Computed volume per atom, band gap and density of crystals that contain lead

The table covers 14 crystals that contain lead. Their volume per atom, band gap and density were not measured but calculated, using LAK as implemented in VASP 6.6.1.

| crystal | volume per atom (Å³) | band gap (eV) | density (g/cm³) |
|---|---|---|---|
| HfPbO3 (R3m) | 14.537 | 3.68 | 9.908 |
| Zr2HfPb3O9 (P3m1) | 14.980 | 3.65 | 8.325 |
| ScTaPb2O6 (Amm2) | 14.273 | 3.48 | 8.566 |
| PbZrO3 (Amm2) | 15.130 | 3.27 | 7.604 |
| HfTiPb2O6 (Amm2) | 13.829 | 3.22 | 8.846 |
| ScNbPb2O6 (Amm2) | 14.532 | 3.16 | 7.407 |
| ZrHfPb2O6 (Pmm2) | 14.756 | 2.80 | 8.779 |
| Si3PbC4 (P3m1) | 12.410 | 1.08 | 5.678 |
| Pb4TeSe2S (I4/mmm) | 32.137 | 0.90 | 7.404 |
| Ge4Sn3Pb (Amm2) | 31.593 | 0.00 | 5.610 |
| SiGe2Pb (Pmm2) | 27.806 | 0.00 | 5.681 |
| SiSn2Pb (Pmm2) | 34.790 | 0.00 | 5.641 |
| SnPbSO2 (P4/mmm) | 17.338 | 0.00 | 7.470 |
| Ru4SiPb3 (R3) | 18.637 | 0.00 | 11.739 |

The volume per atom was largest for SiSn2Pb and smallest for Si3PbC4, with values of 34.790 Å³ and 12.410 Å³. Where the volume per atom was larger, the band gap was mostly smaller. Zr2HfPb3O9 and Si3PbC4 did not fit this. The volume per atom of Zr2HfPb3O9 was larger (14.980 Å³ against 12.410 Å³), but its band gap, 3.65 eV, was larger than the 1.08 eV of Si3PbC4. Likewise, HfPbO3 had a larger volume per atom than HfTiPb2O6, 14.537 Å³ compared with 13.829 Å³. Its band gap, at 3.68 eV, was nevertheless larger than the 3.22 eV recorded for HfTiPb2O6. Of the crystals in the table, 8 contain oxygen. Their mean volume per atom was 14.922 Å³, against 26.229 Å³ for the others.